# Calculated elastic constant C13 and elastic constant C11 of crystals of three elements

This table holds calculated elastic constant C13 and elastic constant C11 for 13 crystals of three elements. The method is PBE+D3(BJ), and the program is CP2K.

| crystal | C13 (GPa) | C11 (GPa) |
|---|---|---|
| RbPb2I5 (I4/mcm) | 9 | 32 |
| Sn2SeS3 (P3m1) | 18 | 119 |
| InAlSb2 (P3m1) | 24 | 82 |
| LiInTe2 (I-42d) | 25 | 39 |
| LaAlS3 (I-4m2) | 34 | 137 |
| InAlSb2 (P-4m2) | 36 | 85 |
| KBiO2 (R-3m) | 41 | 141 |
| CdSnAs2 (I-42d) | 43 | 72 |
| Cd3TeSe2 (P-3m1) | 47 | 96 |
| ZnHgS2 (R3m) | 47 | 92 |
| MgGeO3 (R-3) | 72 | 335 |
| ZnSiN2 (R3m) | 90 | 323 |
| InAlN2 (P-4m2) | 129 | 295 |

Elastic constant C11 ranges from 32 GPa for RbPb2I5 to 335 GPa for MgGeO3. A higher elastic constant C11 tends to go with a higher elastic constant C13. Against this tendency, the elastic constant C11 of Sn2SeS3 exceeds that of CdSnAs2 (119 GPa against 72 GPa), while its elastic constant C13 is lower: 18 GPa against 43 GPa.